**Density, mean nearest-neighbour distance and formation energy of crystals of three elements**

The following table collects calculated density, mean nearest-neighbour distance and formation energy for 10 crystals of three elements. We obtain them with MACE-MPA-0 in MACE. The mean atomic mass in the table follows from the formula rather than from the calculations.

| crystal | structure | density (g/cm³) | mean nearest-neighbour distance (Å) | formation energy (eV/atom) | mean atomic mass (u) |
|---|---|---|---|---|---|
| TbGaAg2 | Heusler | 9.124 | 2.97 | -0.33 | 111.1 |
| NiIrRu2 | I4/mmm | 14.015 | 2.66 | 0.07 | 113.3 |
| MgMn5Ir2 | Amm2 | 10.511 | 2.63 | -0.05 | 85.4 |
| Hg6PbS7 | R3m | 6.855 | 2.62 | -0.16 | 116.8 |
| Fe2Ni3Pt3 | C2/m | 13.666 | 2.58 | -0.10 | 109.1 |
| InAgS2 | Pna2_1 | 4.678 | 2.52 | -0.44 | 71.7 |
| Gd3GaO6 | R3 | 7.602 | 2.12 | -3.13 | 63.7 |
| LiGaO2 | Imma | 5.090 | 2.02 | -2.01 | 27.2 |
| NbGeO4 | P2/c | 5.767 | 1.94 | -2.15 | 38.3 |
| LaSiB12 | P4/mmm | 3.422 | 1.87 | -0.07 | 21.2 |

Of all entries, NiIrRu2 has the highest density, at 14.015 g/cm³, and LaSiB12 the lowest density, at 3.422 g/cm³. As a rule, the density is higher where the mean nearest-neighbour distance is larger. Compare TbGaAg2 with Fe2Ni3Pt3: the mean nearest-neighbour distance is 2.97 Å for TbGaAg2 and 2.58 Å for Fe2Ni3Pt3, while the density is 9.124 g/cm³ and 13.666 g/cm³. So the crystal with the larger mean nearest-neighbour distance here has the lower density. Compare Hg6PbS7 and Fe2Ni3Pt3: the mean nearest-neighbour distance is 2.62 Å and 2.58 Å, nearly equal, while the density is 6.855 g/cm³ and 13.666 g/cm³.